The following table contains calculated band gap, formation energy and effective electron mass for 8 crystals of space group R3. All calculations used PBE and were run in VASP 6.6.1.

```
crystal,band gap (eV),formation energy (eV/atom),electron mass (mₑ)
Sc5Ga3O12,3.97,-2.85,0.57
Al5InAsP5,1.86,-0.53,0.34
Na2TaNbSe6,0.65,-0.72,0.47
NaLiNb2S6,0.91,-0.90,0.61
Al3GaS6,1.86,-0.89,0.71
ScGaBi2O6,3.03,-1.93,0.62
Mg2ZrSnS6,0.91,-1.08,0.39
LaAlBi2O6,2.84,-2.11,0.83
```

There is a general tendency for the formation energy to decrease as the band gap increases. Al5InAsP5 and NaLiNb2S6 depart from this trend: Al5InAsP5 has the larger band gap (1.86 eV against 0.91 eV), yet its formation energy is higher (−0.53 eV/atom against −0.90 eV/atom).